## Ionisation energy, mean nearest-neighbour distance, surface energy and electron affinity of films that contain zinc

Using r2SCAN in VASP, we obtained the ionisation energy, mean nearest-neighbour distance, surface energy and electron affinity of 8 films that contain zinc. The table shows them.

```
crystal          crystal structure    film  ionisation energy (eV)  mean nearest-neighbour distance (Å)  surface energy (J/m²)  electron affinity (eV)
Zn2TeSe(11-20)                P3m1   8.4 Å                     5.8                                 2.45                    0.3                     3.4
ZnCd4Te5(11-20)                R3m   6.8 Å                     5.5                                 2.74                    0.3                     3.6
ZnHg4Te5(11-20)                R3m   4.5 Å                     5.3                                 2.71                    0.1                     3.6
Zn2CdSe3(11-20)               P3m1   6.1 Å                     5.9                                 2.44                    0.4                     3.8
Zn2CdS3(100)                Cmc2_1  11.9 Å                     6.5                                 2.32                    0.5                     3.8
ZnSiN2(11-20)                 P3m1   7.6 Å                     5.3                                 1.76                    1.2                     3.9
ZnCd2Te2Se(010)               Imm2   8.8 Å                     5.5                                 2.63                    0.3                     3.9
V2Zn2O7(110)                  C2/m   5.0 Å                     8.0                                 1.77                    0.5                     5.2
```

The surface energy ranges from 0.1 J/m² for ZnHg4Te5(11-20) to 1.2 J/m² for ZnSiN2(11-20). Surface energy and mean nearest-neighbour distance mostly run in opposite directions. A higher surface energy usually comes with a smaller mean nearest-neighbour distance. An exception is ZnCd4Te5(11-20). Its surface energy of 0.3 J/m² is higher than the 0.1 J/m² of ZnHg4Te5(11-20). Its mean nearest-neighbour distance of 2.74 Å is larger than the 2.71 Å of ZnHg4Te5(11-20). The 4 crystals that contain tellurium have a mean surface energy of 0.2 J/m². The others have a mean of 0.7 J/m².